Calculated band gap and mean nearest-neighbour distance of crystals that contain potassium

We begin with a table of 10 crystals that contain potassium. It shows the band gap and mean nearest-neighbour distance of each crystal, calculated in SIESTA with PW91.

```
crystal            band gap (eV)  mean nearest-neighbour distance (Å)
KCu4As2 (R-3m)              0.00                                 2.61
K10BrN3 (P-6m2)             0.00                                 2.89
K3Sb (P6_3/mmc)             0.45                                 3.55
KNbS2 (P6_3/mmc)            0.80                                 2.68
KS (P-62m)                  1.35                                 2.69
KIO4 (I4_1/a)               1.83                                 2.01
KLaTi2O6 (Amm2)             1.99                                 2.08
KBrO4 (I4_1/a)              2.58                                 1.86
KLaHf2O6 (P4/mmm)           3.39                                 2.23
KClO4 (I4_1/a)              5.04                                 1.71
```

The series KClO4 5.04 eV, KBrO4 2.58 eV, KIO4 1.83 eV is instructive. Only one element changes, moving down a group of the periodic table, and the band gap falls at every step. When we compare band gap and mean nearest-neighbour distance, we find that they tend to move in opposite directions: a larger band gap mostly goes with a smaller mean nearest-neighbour distance. The trend does not hold for KS and KCu4As2. Although the band gap of KS is larger (1.35 eV compared with 0.00 eV), its mean nearest-neighbour distance of 2.69 Å is larger than the 2.61 Å of KCu4As2. The same kind of deviation appears for KLaHf2O6 and KIO4. The band gap is larger for KLaHf2O6 (3.39 eV) than for KIO4 (1.83 eV), and yet KLaHf2O6 has the larger mean nearest-neighbour distance, 2.23 Å compared with 2.01 Å. If we separate the 5 crystals that contain oxygen from the rest, we find an average band gap of 2.97 eV for this group and 0.52 eV for the remaining crystals.

As a rule, the band gaps obtained with PW91 fall below the measured ones.